The values below are calculated with PBEsol in GPAW 26.7.0 and cover the lattice parameter a and minimum direct gap of 6 crystals of space group P4_12_12.

| crystal | a (Å) | minimum direct gap (eV) |
|---|---|---|
| HgP4 | 5.202 | 0.498 |
| CdP4 | 5.162 | 0.943 |
| TiO2 | 5.904 | 3.309 |
| SnF2 | 5.050 | 3.642 |
| PbF2 | 5.146 | 4.202 |
| CO2 | 4.023 | 6.738 |

The minimum direct gap ranges from 0.498 eV for HgP4 to 6.738 eV for CO2. A larger lattice parameter a largely goes together with a smaller minimum direct gap, though not for every pair of crystals. Compared with HgP4, TiO2 has a larger lattice parameter a (5.904 Å against 5.202 Å) but a larger minimum direct gap (3.309 eV against 0.498 eV), contrary to the trend.